Below are 11 crystals that contain silicon with their mean nearest-neighbour distance, density and formation energy, as calculated in CP2K with PBE. The mean atomic mass is not a calculated result. It follows directly from the formula.

```
crystal               mean nearest-neighbour distance (Å)  density (g/cm³)  formation energy (eV/atom)  mean atomic mass (u)
HfSiO4 (C2)                                         1.703             3.24                       -3.07                  45.1
HfZn2SiO6 (R3)                                      1.888             6.86                       -2.32                  43.3
Ni2PdPtRu2Si3 (Amm2)                                2.333             9.89                       -0.51                  78.4
Co2Pd2Si3Ge (Pm)                                    2.336             7.33                       -0.41                  60.9
CoNi2WSi8 (P2/m)                                    2.347             5.72                       -0.13                  48.7
NiIrSiGe (Pm)                                       2.388            10.23                       -0.45                  87.9
IrRuSi4 (R-3m)                                      2.474             7.33                       -0.35                  67.6
HfSiGe3SnAs8 (Pm)                                   2.481             5.00                        0.09                  81.6
Ta3Pt3SiGe2 (P-6)                                   2.507            14.96                       -0.45                 144.6
ZrNb3Si4 (Pm)                                       2.542             6.20                       -0.65                  60.3
InPt5Si (P4/mmm)                                    2.576            16.21                       -0.50                 159.8
```

The largest mean nearest-neighbour distance in the table belongs to InPt5Si (2.576 Å), the smallest mean nearest-neighbour distance to HfSiO4 (1.703 Å). There is a rough trend that the mean atomic mass is higher where the mean nearest-neighbour distance is larger.

ZrNb3Si4 and NiIrSiGe go the other way. Although the mean nearest-neighbour distance of ZrNb3Si4 (2.542 Å) is larger than that of NiIrSiGe (2.388 Å), the mean atomic mass of ZrNb3Si4 (60.3 u) is lower than that of NiIrSiGe (87.9 u). HfSiGe3SnAs8 and Ta3Pt3SiGe2 are a good example that a similar mean nearest-neighbour distance does not mean a similar mean atomic mass: 2.481 Å and 2.507 Å, but 81.6 u and 144.6 u.